**Calculated band gaps of crystals of space group P4/mmm**

We calculated the band gaps of 18 crystals of space group P4/mmm with PBE+U as implemented in VASP, and the table that follows reports the values obtained. As a preliminary step, the crystal structures had been relaxed with PBEsol, and these structures were then used unchanged. The mean atomic mass is included for comparison. It follows from the formula and is not an outcome of the calculations.

```
crystal	mean atomic mass (u)	band gap (eV)
ReMoO6	47.3	0.00
ScVCd2O6	41.7	0.00
Rb2MgZnF6	37.5	5.49
Zr2GePbO6	55.8	1.84
TiNbO4	34.1	0.00
SrHf3O6	71.9	0.00
Sr2HfTiO6	49.8	2.78
SrCaTi2O6	31.9	2.47
ZnCoPb2S4	83.4	0.00
BaSrTi2O6	41.7	2.36
ScCd2AsO6	44.1	0.00
CaCdO2	46.1	0.00
Hf2GePbO6	73.3	1.90
CaTi2PbO6	43.9	2.53
Ti2GePbO6	47.2	2.30
SrTi2SnO6	39.8	2.03
PrBi2BrO4	87.8	0.62
CaCuO2	33.9	0.00
```

When one element is exchanged for the next one down its group, as in Ti2GePbO6 2.30 eV, Zr2GePbO6 1.84 eV, Hf2GePbO6 1.90 eV, the band gap neither rises nor falls consistently. The values of band gap give no useful indication of the mean atomic mass within this set of crystals. Averaged over the 3 crystals that contain cadmium, the band gap comes to 0.00 eV, compared with 1.62 eV for the others.